### Calculated density and volume per atom for crystals that contain palladium

Logged here are 10 crystals that contain palladium with their density and volume per atom, computed at the SCAN level using VASP 6.6.1. The column of mean atomic mass comes from the chemical formula, not from the calculations.

```
crystal                density (g/cm³)  volume per atom (Å³)  mean atomic mass (u)
PdPtTe2 (P-3m1)                  10.90                  21.2                   139
PdIrGe (P4/nmm)                  13.40                  15.3                   124
LaPd5 (P6/mmm)                   10.19                  18.2                   112
AgPd2Sn (F-43m)                  10.98                  16.6                   110
BaPd2SbP (P4mm)                   7.17                  23.3                   101
SrPd2AsP (Fmm2)                   7.28                  18.5                    81
NiPdGe (P4/nmm)                   9.87                  13.3                    79
Ti2Al2Cu2PdPt (P-4m2)             8.59                  14.0                    72
La2PdO4 (I4/mmm)                  7.21                  14.7                    64
PdO (P4_2/mmc)                    8.19                  12.4                    61
```

Of the crystals listed, BaPd2SbP has the largest volume per atom, at 23.3 Å³, whilst PdO has the smallest, at 12.4 Å³. There is a general tendency in the table for a higher mean atomic mass to go with a larger volume per atom, although it does not hold for every pair. Compare PdIrGe and BaPd2SbP. Although PdIrGe has the higher mean atomic mass (124 u, with 101 u for BaPd2SbP), its volume per atom is smaller, at 15.3 Å³ against 23.3 Å³.